For 6 films with (110) faces that contain ruthenium, the density of states near the Fermi level and mean nearest-neighbour distance given below were computed with GPAW at the PBE level.

```
crystal,crystal structure,film,DOS within 0.2 eV of the Fermi level (states/eV per atom),mean nearest-neighbour distance (Å)
LiGa2Ru(110),Heusler,4.3 Å,0.58,2.5633
AlRu(110),–,"11 Å, Al at the surface",1.00,2.5895
YRuBi(110),half-Heusler,7.1 Å,1.01,2.7600
Fe3Ni5Ru2(110),–,"9 Å, Ru at the surface",1.07,2.4936
Ir2Ru5(110),–,"9 Å, Ir at the surface",1.35,2.6285
FeRu(110),CsCl type,4.2 Å,1.46,2.5262
```

Within this table, no clear relation between the density of states near the Fermi level and the mean nearest-neighbour distance is apparent. The density of states near the Fermi level ranges from 0.58 states/eV per atom for LiGa2Ru(110) to 1.46 states/eV per atom for FeRu(110).